Minimum direct gap, mean nearest-neighbour distance and effective electron mass of crystals of four elements

Calculations with r2SCAN in VASP supplied the minimum direct gap, mean nearest-neighbour distance and effective electron mass shown for the 8 crystals of four elements in this table. Whether every one of these crystals can be synthesised is not something these calculations reveal, and some are known only as hypothetical structures.

```
crystal              minimum direct gap (eV)  mean nearest-neighbour distance (Å)  electron mass (mₑ)
ZrHf2GeO8 (P-42m)                      4.504                               1.9521               1.649
Ba2MgWO6 (Fm-3m)                       3.331                               2.1438               1.139
Ca2TiSiO6 (Fm-3m)                      2.882                               1.9625               1.100
K2GeSnI6 (Pm)                          2.340                               2.9769               0.357
YScInN3 (Pm)                           1.700                               2.3159               0.485
Ga3SbAsP (Imm2)                        0.657                               2.4623               0.063
SiSnPb2As4 (I-4)                       0.521                               2.5488               0.484
SnPb4Se2S3 (I4/mmm)                    0.361                               2.9607               0.154
```

The minimum direct gap and the effective electron mass move largely in step, and a larger effective electron mass is found mostly among the crystals whose minimum direct gap is larger. Among the crystals that break the pattern are K2GeSnI6 and YScInN3, where a larger minimum direct gap for K2GeSnI6 (2.340 eV against 1.700 eV) goes with a smaller effective electron mass (0.357 mₑ against 0.485 mₑ). Of the crystals in the table, ZrHf2GeO8 has the largest minimum direct gap, at 4.504 eV, and SnPb4Se2S3 has the smallest, at 0.361 eV.